Outward shift of the neighbours, maximum shift of a host atom and defect formation energy for a set of oxygen vacancies in crystals that contain oxygen

Below are the outward shift of the neighbours, maximum shift of a host atom and defect formation energy of 15 oxygen vacancies in crystals that contain oxygen. All values come from PBE calculations run in the unnamed code.

| crystal | crystal structure | defect | mean outward shift of neighbours (Å) | max. shift of a host atom (Å) | defect formation energy (eV) |
|---|---|---|---|---|---|
| Al2O3 | R-3c | O vacancy, cell of 39 atoms | -0.041 | 0.1 | 1.7 |
| La2O3 | P-3m1 | O vacancy (4-fold site), cell of 29 atoms | 0.077 | 0.1 | 6.4 |
| YNiO3 | Pnma | O vacancy (5-fold site), cell of 39 atoms | -0.019 | 0.1 | 2.4 |
| ZnO | zinc blende | O vacancy, cell of 31 atoms | -0.182 | 0.2 | 3.7 |
| Ga3InO6 | Cm | O vacancy (site 2 of 6), cell of 29 atoms | -0.192 | 0.2 | 3.9 |
| ZrHfSi2O8 | I-4m2 | O vacancy (site 1 of 2), cell of 35 atoms | -0.209 | 0.2 | 5.6 |
| Sr3Ti2O7 | I4/mmm | O vacancy (site 3 of 3), cell of 47 atoms | 0.241 | 0.2 | 4.9 |
| Y2Si2O7 | C2/m | O vacancy (site 2 of 3), cell of 32 atoms | -0.297 | 0.3 | 5.6 |
| LuScSi2O7 | C2 | O vacancy (site 3 of 4), cell of 32 atoms | -0.304 | 0.3 | 5.3 |
| ScAlGa6O12 | P1 | O vacancy (site 11 of 12), cell of 39 atoms | -0.049 | 0.4 | 4.3 |
| NaLiI6O16 | P-4 | O vacancy (site 2 of 4), cell of 23 atoms | -0.057 | 0.5 | 1.5 |
| HfTiPb2O6 | P4mm | O vacancy (next to 1 Hf), cell of 29 atoms | 0.349 | 0.6 | 4.9 |
| SrCeO3 | P3m1 | O vacancy (9-fold site), cell of 44 atoms | -0.148 | 0.8 | 3.6 |
| ZrTiPb2O6 | P4mm | O vacancy (next to 1 Ti), cell of 29 atoms | 0.527 | 0.8 | 4.7 |
| Si2GeSnO8 | Cmmm | O vacancy (next to 1 O, 2 Si and 1 Sn), cell of 23 atoms | -0.224 | 0.8 | 3.4 |

No clear connection between outward shift of the neighbours and maximum shift of a host atom appears in these results. For outward shift of the neighbours, the range runs from -0.304 Å for the O vacancy in LuScSi2O7 up to 0.527 Å for the O vacancy in ZrTiPb2O6. On average, the outward shift of the neighbours comes to 0.372 Å for the 3 crystals that contain titanium, against -0.137 Å for the rest.